The table below lists the band gaps of 12 crystals that contain oxygen, calculated with GLLB-SC in GPAW. The underlying structures are those obtained from an earlier relaxation with LDA. The mean atomic mass in the table is not a calculated result but follows directly from the chemical formula.

\begin{tabular}{lrr}
\hline
crystal & band gap (eV) & mean atomic mass (u) \\
\hline
BaSrCuBrO2 (R3m) & 5.098 & 67 \\
Hf3TiO8 (I-42m) & 5.729 & 59 \\
BaSrHfTiO6 (Pmm2) & 4.960 & 55 \\
Ba2ZrTiO6 (P4mm) & 4.876 & 51 \\
SnO2 (P4\_2/mnm) & 3.343 & 50 \\
Ta2VSbO10 (Pm) & 2.093 & 50 \\
HfTiO4 (I4\_1/amd) & 6.266 & 48 \\
BaSrTi2O6 (Fm-3m) & 3.930 & 42 \\
BaCaTi2O6 (P4/mmm) & 3.986 & 37 \\
ZrTiO4 (Cmmm) & 4.369 & 34 \\
TiO2 (C2/m) & 5.126 & 27 \\
MgSiO3 (R-3) & 10.231 & 20 \\
\hline
\end{tabular}

The crystals MgSiO3 and Ta2VSbO10 mark the two ends of the range in band gap, with 10.231 eV and 2.093 eV, respectively. The mean atomic mass and the band gap do not appear to be related in any systematic way for these crystals.